## Table of computed effective hole mass, band gap and effective electron mass for crystals that contain phosphorus

Below we give the effective hole mass, band gap and effective electron mass for 9 crystals that contain phosphorus, as calculated with TPSS in VASP. All calculations use structures that we first relax with PBEsol. We obtain the mean atomic mass from the chemical formula, not from the calculations.

\begin{tabular}{lrrrr}
\hline
crystal & hole mass (mₑ) & band gap (eV) & mean atomic mass (u) & electron mass (mₑ) \\
\hline
Li2TaPO6 (R3) & 2.26 & 3.841 & 32.2 & 1.37 \\
YPO4 (P6\_222) & 3.09 & 5.923 & 30.6 & 0.64 \\
LuPO4 (P6\_222) & 4.02 & 5.601 & 45.0 & 0.47 \\
B3SbAsP (Imm2) & 0.24 & 0.479 & 43.3 & 0.33 \\
GaB3P2N2 (P3m1) & 0.39 & 0.602 & 24.0 & 0.33 \\
Al3As2P (P3m1) & 0.29 & 1.436 & 43.6 & 0.32 \\
GaB3P4 (P-43m) & 0.25 & 0.393 & 28.3 & 0.24 \\
AlGaSbP (Pmm2) & 0.18 & 0.376 & 62.4 & 0.15 \\
Ga4As3P (Pmm2) & 0.15 & 0.947 & 66.8 & 0.06 \\
\hline
\end{tabular}

Of all entries, YPO4 shows the largest band gap, at 5.923 eV, while AlGaSbP shows the smallest band gap, at 0.376 eV. A larger band gap mostly goes with a larger effective hole mass in this set.

Compared with GaB3P4, Ga4As3P has a larger band gap (0.947 eV against 0.393 eV), yet a smaller effective hole mass (0.15 mₑ against 0.25 mₑ), contrary to the trend. Averaged over the 3 crystals that contain oxygen, the band gap is 5.122 eV. The other crystals give a mean of 0.706 eV. Whether all of these crystals can be prepared remains open from such calculations, since some exist only on paper.